For 8 crystals of four elements, the formation energy, band gap and volume per atom below were calculated with PBE using VASP 6.6.1.

| crystal | formation energy (eV/atom) | band gap (eV) | volume per atom (Å³) |
|---|---|---|---|
| AlInCu2O4 (P2/m) | -1.55 | 0.9 | 12.199 |
| YScInN3 (Cmmm) | -1.05 | 0.6 | 13.225 |
| Zr2TiTaSi4 (Pm) | -0.76 | 0.0 | 16.410 |
| Li4Fe3MoP4 (Amm2) | -0.60 | 0.0 | 14.106 |
| Al3InAs3P (Pmm2) | -0.44 | 1.4 | 24.175 |
| NbAl7Rh3W (P312) | -0.38 | 0.0 | 15.256 |
| NaCu3Ru2S6 (C2/m) | -0.28 | 0.0 | 20.044 |
| CdHg3Te2S2 (P4/mmm) | -0.02 | 0.0 | 25.653 |

CdHg3Te2S2 has the largest volume per atom in the table (25.653 Å³), AlInCu2O4 the smallest volume per atom (12.199 Å³). As a rule, the volume per atom is larger where the formation energy is higher. Li4Fe3MoP4 is an exception: its formation energy is higher than that of Zr2TiTaSi4 (-0.60 eV/atom against -0.76 eV/atom), yet its volume per atom is smaller (14.106 Å³ against 16.410 Å³). Not all of these crystals need be makeable. Calculations of this kind do not decide that, and some exist only on paper.